We calculated the minimum direct gaps of 12 crystals that contain caesium with PBE0@PBE, running the calculations in GPAW. The table gathers the results. Before these calculations, the crystal structures had been relaxed with a different method, PBEsol. The mean atomic mass in the table is not a result of the calculations. It follows directly from the chemical formula.

| crystal | structure | mean atomic mass (u) | minimum direct gap (eV) |
|---|---|---|---|
| CsRbMg2F6 | P4/mmm | 38.1 | 10.118 |
| Cs2GeF6 | Fm-3m | 50.3 | 9.443 |
| Cs2LiYCl6 | Fm-3m | 57.4 | 7.312 |
| CsCdF3 | cubic perovskite | 60.5 | 7.512 |
| Cs2YAgCl6 | Fm-3m | 67.5 | 6.756 |
| Cs2S3 | Cmc2_1 | 72.4 | 3.195 |
| CsCl | rock salt | 84.2 | 7.109 |
| Cs2NaYBr6 | Fm-3m | 85.7 | 6.457 |
| Cs6Cl4O | R-3c | 86.8 | 4.462 |
| CsRbICl | P4mm | 95.2 | 5.920 |
| CsPbBr3 | Pnma | 116.0 | 4.499 |
| Cs2HfI6 | Fm-3m | 134.0 | 3.952 |

A crystal with a higher mean atomic mass will, more often than not, have a smaller minimum direct gap. Not every pair follows this rule. CsRbICl has a higher mean atomic mass than Cs2S3 (95.2 u against 72.4 u), yet its minimum direct gap is larger: 5.920 eV against 3.195 eV. Scanning the minimum direct gap column, you will find the largest value for CsRbMg2F6, at 10.118 eV, and the smallest for Cs2S3, at 3.195 eV.

Calculations like these do not tell us whether all of these crystals can actually be made. Some of them exist only on paper.